# Crystals that contain aluminium: density and volume per atom

Calculations with LDA in VASP 6.6.1 gave the density and volume per atom shown here. The table contains 13 crystals that contain aluminium. The column with the mean atomic mass comes from the formula alone.

```
crystal      structure  density (g/cm³)  mean atomic mass (u)  volume per atom (Å³)
YSc2Al2N5         I4mm             4.66                  30.3                  10.8
Li2AlAg          F-43m             4.25                  37.2                  14.5
Al4CoNi           R-3m             4.32                  37.6                  14.4
MnAl2Ni         P4/mmm             5.91                  41.9                  11.8
Al2GaIn3N6        P31m             5.98                  46.0                  12.8
Al3In3Sb2N4       P3m1             5.76                  60.4                  17.4
Al2SbAs          P-4m2             4.08                  62.7                  25.5
Al3InSb3N          R3m             5.02                  71.9                  23.8
Al7Pt3           Im-3m             7.86                  77.4                  16.4
AlAuSeS           P3m1             6.17                  83.7                  22.5
AlAgTe2          I-42d             5.56                  97.5                  29.1
Hf6AlSiC4        P-6m2            11.33                  97.8                  14.3
TaAlRu2        Heusler            12.04                 102.5                  14.1
```

The largest value of the density is 12.04 g/cm³, for TaAlRu2. The smallest is 4.08 g/cm³, for Al2SbAs. A higher mean atomic mass tends to go with a higher density. The rule does not hold for every pair. Al2SbAs and YSc2Al2N5 form an exception. The mean atomic mass of Al2SbAs is 62.7 u, against 30.3 u for YSc2Al2N5. The density of Al2SbAs is 4.08 g/cm³, which is lower than the 4.66 g/cm³ of YSc2Al2N5. The less dense crystal is Al2SbAs, although its atoms are heavier than those of YSc2Al2N5. The reason is the volume per atom. It is 25.5 Å³ for Al2SbAs and 10.8 Å³ for YSc2Al2N5. AlAgTe2 and Hf6AlSiC4 agree closely in mean atomic mass, with 97.5 u and 97.8 u. They differ clearly in density, with 5.56 g/cm³ and 11.33 g/cm³.